**Calculated maximum shift of a host atom, defect formation energy and outward shift of the neighbours for point defects in crystals that contain gallium**

Below are the maximum shift of a host atom, defect formation energy and outward shift of the neighbours for 9 point defects in crystals that contain gallium, calculated with PET-MAD-S 1.6 as implemented in UPET 0.3.1.

| crystal | crystal structure | defect | max. shift of a host atom (Å) | defect formation energy (eV) | mean outward shift of neighbours (Å) |
|---|---|---|---|---|---|
| AlGaAg2Se4 | I-4 | Al vacancy, cell of 31 atoms | 0.274 | 4.423 | -0.2 |
| GaAs | I-4m2 | As vacancy, +1% biaxial strain in the (001) plane, cell of 31 atoms | 0.537 | 3.554 | 0.0 |
| GaSb | I-4m2 | Sb vacancy, +3% biaxial strain in the (001) plane, cell of 31 atoms | 0.581 | 3.082 | -0.1 |
| Ga2SbAs | R3m | As vacancy, cell of 27 atoms | 2.640 | 3.014 | -0.7 |
| Ga3SbAsP | P3m1 | As-on-Ga antisite (next to 3 P and 1 Sb), cell of 24 atoms | 0.114 | 2.090 | 0.1 |
| GaP | R-3m | Ga vacancy, cell of 27 atoms | 0.482 | 2.035 | 0.0 |
| HfGa2Ag | P4/mmm | Ga vacancy, cell of 31 atoms | 0.071 | 1.576 | 0.0 |
| GaIn3Sb3P | Pmm2 | Sb-on-P antisite, cell of 32 atoms | 0.211 | -0.027 | 0.2 |
| GaAlSb2 | P3m1 | Al-on-Ga antisite, cell of 36 atoms | 0.006 | -0.058 | 0.0 |

Of all the entries, the As vacancy in Ga2SbAs shows the largest maximum shift of a host atom (2.640 Å) and the Al-on-Ga antisite in GaAlSb2 the smallest (0.006 Å). Crystals with a larger maximum shift of a host atom tend to have a higher defect formation energy as well, though the trend is not strict.

One pair that goes against the trend is the As vacancy in Ga2SbAs and the Al vacancy in AlGaAg2Se4. The maximum shift of a host atom is 2.640 Å for the As vacancy in Ga2SbAs and 0.274 Å for the Al vacancy in AlGaAg2Se4, while the defect formation energy is 3.014 eV and 4.423 eV, so the defect formation energy of the As vacancy in Ga2SbAs is lower despite its larger maximum shift of a host atom. Averaged over the 3 entries that contain arsenic, the maximum shift of a host atom is 1.097 Å, while the remaining crystals average 0.271 Å.